# The change in volume per atom, maximum gap near the Fermi level and distance to the site's neighbours of point defects in crystals that contain silicon from calculation

Calculated values of change in volume per atom, maximum gap near the Fermi level and distance to the site's neighbours for 9 point defects in crystals that contain silicon are collected in the table. All calculations used PBEsol and were run in CP2K.

| crystal | crystal structure | defect | change in volume (%) | max. gap near the Fermi level (eV) | mean distance to neighbours (Å) |
|---|---|---|---|---|---|
| Si2N2O | Cmc2_1 | 25% Sb | 5.58 | 2.002 | 2.49 |
| Si7GeC8 | P3m1 | 14.3% Ga | 2.33 | 0.850 | 2.00 |
| VCoSi | half-Heusler | 25% Pd | 5.25 | 0.542 | 2.45 |
| Si5Ge | Imm2 | 20% As | 1.98 | 0.464 | 2.44 |
| SiGe3O8 | P2/m | 12.5% Cl | 28.00 | 0.380 | 2.58 |
| Si | diamond | Ru-doped, cell of 54 atoms | -0.26 | 0.352 | 2.32 |
| SiGe | Imm2 | 10% S | 1.77 | 0.303 | 2.85 |
| Si7Ge | Pm | P-doped, cell of 32 atoms | -0.41 | 0.278 | 2.37 |
| Si4Ge5Sn | Cm | Al-doped, cell of 30 atoms | 0.65 | 0.205 | 2.48 |

Crystals with a larger maximum gap near the Fermi level tend to have a larger change in volume per atom as well. Si7GeC8 with 14.3% Ga is an exception: its maximum gap near the Fermi level is larger than that of SiGe3O8 with 12.5% Cl (0.850 eV against 0.380 eV), yet its change in volume per atom is smaller (2.33 % against 28.00 %). At the top of the maximum gap near the Fermi level scale stands Si2N2O with 25% Sb with 2.002 eV, at the bottom Al-doped Si4Ge5Sn with 0.205 eV. Splitting the table into the 6 crystals that contain germanium and the rest gives a mean maximum gap near the Fermi level of 0.413 eV for the first group and 0.965 eV for the second.